# Calculated mean nearest-neighbour distance and surface energy of films that contain titanium

Listed below are the calculated mean nearest-neighbour distance and surface energy of 7 films that contain titanium. All values come from PET-MAD-S 1.6 calculations carried out in UPET.

```
crystal,crystal structure,film,mean nearest-neighbour distance (Å),surface energy (J/m²)
HfTi4N5(001),Immm,15.1 Å,2.0771,3.03
TiNiGe(100),Pnma,12.4 Å,2.3796,2.41
TiSiC2(11-20),P3m1,6.5 Å,1.8668,2.16
Ti2Pt2SiGe(11-20),R3m,4.2 Å,2.4316,2.03
Ti3In3Ir2(10-10),P-62m,19.0 Å,2.7043,1.94
HfTi3(110),Pmmm,4.9 Å,2.6976,1.86
ZrTi(100),Pmmn,10.7 Å,2.9095,1.85
```

The surface energy is highest for HfTi4N5(001), at 3.03 J/m², and lowest for ZrTi(100), at 1.85 J/m². The table shows a tendency for the mean nearest-neighbour distance to be smaller in crystals whose surface energy is higher. One exception concerns HfTi4N5(001) and TiSiC2(11-20). The surface energy is higher for HfTi4N5(001) (3.03 J/m²) than for TiSiC2(11-20) (2.16 J/m²), while the mean nearest-neighbour distance of HfTi4N5(001), at 2.0771 Å, is larger than that of TiSiC2(11-20), at 1.8668 Å.